We calculated the density of states near the Fermi level and formation energy of 10 crystals of space group R3m with optB88-vdW, using VASP. The results are given in the table. The column for mean atomic mass is derived from the formula alone.

\begin{tabular}{lrrr}
\hline
crystal & mean atomic mass (u) & DOS within 0.2 eV of the Fermi level (states/eV per atom) & formation energy (eV/atom) \\
\hline
ZnRuAs2 & 79 & 0.77 & 0.1437 \\
Cu2PtIr & 129 & 0.99 & 0.0374 \\
CoCu2Pt & 95 & 0.85 & 0.0368 \\
Cu2PtRh & 106 & 1.12 & 0.0018 \\
NiCu2Pt & 95 & 0.90 & -0.0155 \\
ZnPtAs2 & 103 & 0.54 & -0.0256 \\
ZnTlAsSe & 106 & 0.04 & -0.1958 \\
In2GeTe4 & 116 & 0.24 & -0.2243 \\
AlCuTe2 & 86 & 0.11 & -0.3066 \\
Sc2GeTe4 & 96 & 0.22 & -0.9041 \\
\hline
\end{tabular}

There is a tendency for the formation energy to increase with the density of states near the Fermi level. Cu2PtRh and ZnRuAs2 go against this tendency. The density of states near the Fermi level of Cu2PtRh is higher (1.12 states/eV per atom against 0.77 states/eV per atom), yet its formation energy is lower (0.0018 eV/atom against 0.1437 eV/atom).

Crystals that contain platinum (5 of them) have a mean density of states near the Fermi level of 0.88 states/eV per atom, compared with 0.28 states/eV per atom for the others. The highest density of states near the Fermi level in the table is that of Cu2PtRh, 1.12 states/eV per atom. The lowest is that of ZnTlAsSe, 0.04 states/eV per atom.